In a series of MACE 0.3.16 calculations with MACE-MPA-0, the formation energy and minimum optical phonon frequency were determined for 10 crystals of space group P4/mmm, and the table summarizes the outcome.

| crystal | formation energy (eV/atom) | min. optical phonon at Γ (cm⁻¹) |
|---|---|---|
| AlSb | 0.207 | 66.9 |
| Ni8CN | 0.105 | 68.9 |
| CoWSi2 | -0.153 | 88.9 |
| NaGa6Pd | -0.278 | 43.6 |
| CaLa2CdAg4 | -0.295 | 16.8 |
| CdSnS2 | -0.431 | 26.9 |
| TaNbIr2 | -0.559 | 74.8 |
| Ru2Pb2O5 | -0.905 | -157.8 |
| Rb2NaSbI6 | -1.097 | -55.8 |
| Y2MgGeO6 | -2.719 | -124.6 |

As a rule, though not without exceptions, the crystals with a higher minimum optical phonon frequency are also those with a higher formation energy. One pair that departs from this trend is TaNbIr2 and NaGa6Pd. Although the minimum optical phonon frequency of TaNbIr2 is higher (74.8 cm⁻¹ compared with 43.6 cm⁻¹), its formation energy of -0.559 eV/atom is lower than the -0.278 eV/atom found for NaGa6Pd. The same kind of deviation also occurs for CoWSi2 relative to AlSb, where a higher minimum optical phonon frequency (88.9 cm⁻¹ versus 66.9 cm⁻¹) is accompanied by a formation energy that is lower (-0.153 eV/atom versus 0.207 eV/atom). Within the table, CoWSi2 has the highest minimum optical phonon frequency, at 88.9 cm⁻¹, while Ru2Pb2O5 has the lowest, at -157.8 cm⁻¹. As recorded in the phonon table that follows, imaginary frequencies are written as negative values. Whenever one appears, the structure cannot be regarded as stable in its present form.